The table below lists band gap and surface energy for 9 films with (11-20) faces, calculated with PBE in SIESTA.

```
crystal            crystal structure   film  band gap (eV)  surface energy (J/m²)
FeCo(11-20)                     R-3m  6.4 Å           0.00                    2.7
Al3Ni(11-20)                    R-3m  4.3 Å           0.00                    1.4
SiGe2Pb(11-20)                   R3m  6.3 Å           0.00                    0.5
MgZrSb2(11-20)                  R-3m  8.1 Å           0.00                    0.7
TaMoCN(11-20)                   P3m1  7.3 Å           0.00                    2.7
AlIn2Sb2As(11-20)               P3m1  6.7 Å           0.45                    0.4
MgSnTeC(11-20)                   R3m  3.9 Å           1.25                    0.4
Be3CdTe2S2(11-20)                R3m  5.9 Å           1.44                    0.4
Sr2SO(11-20)                    R-3m  3.9 Å           2.83                    0.6
```

In general, the surface energy is lower where the band gap is larger. Compared with AlIn2Sb2As(11-20), Sr2SO(11-20) has a larger band gap, 2.83 eV against 0.45 eV. Its surface energy, however, is higher: 0.6 J/m² against 0.4 J/m².